**Work function and mean nearest-neighbour distance of films that contain tin: calculated values**

This table contains 12 films that contain tin. Their work function and mean nearest-neighbour distance were computed in CP2K with rev-vdW-DF2.

| crystal | crystal structure | film | work function (eV) | mean nearest-neighbour distance (Å) |
|---|---|---|---|---|
| GeSn2P3(100) | – | 12 Å, Ge at the surface | 5.3 | 2.54 |
| AlSn2P3(100) | – | 12 Å, Al at the surface | 5.0 | 2.49 |
| InSn2P3(100) | – | 12 Å, In at the surface | 4.8 | 2.64 |
| SnP(100) | – | 12 Å, Sn at the surface | 4.8 | 2.63 |
| CuAgAu2Sn2(001) | Immm | 13.5 Å | 4.5 | 2.79 |
| PdSn(010) | Pnma | 7.9 Å | 4.5 | 2.71 |
| Au3Sn8Sb4(001) | – | 10 Å, Sb at the surface | 4.4 | 2.85 |
| AuSn4(001) | – | 10 Å, Sn at the surface | 4.3 | 2.83 |
| Ga4Au3Sn8(001) | – | 10 Å, Ga at the surface | 4.2 | 2.71 |
| Au3Sn8Bi4(001) | – | 10 Å, Bi at the surface | 4.0 | 2.86 |
| Sn2TeSe(001) | – | 12 Å, Te at the surface | 3.9 | 2.94 |
| KSnAs(10-10) | P6_3mc | 10.7 Å | 3.2 | 2.92 |

Where the work function is larger, the mean nearest-neighbour distance is mostly smaller. One exception is given by Au3Sn8Sb4(001), whose work function (4.4 eV) is larger than that of Ga4Au3Sn8(001) (4.2 eV) while its mean nearest-neighbour distance (2.85 Å) is larger than that of Ga4Au3Sn8(001) (2.71 Å).

The 4 crystals that contain phosphorus have a mean work function of 5.0 eV. For the others, the mean is 4.1 eV. The smallest work function was calculated for KSnAs(10-10) and the largest for GeSn2P3(100), with values of 3.2 eV and 5.3 eV respectively.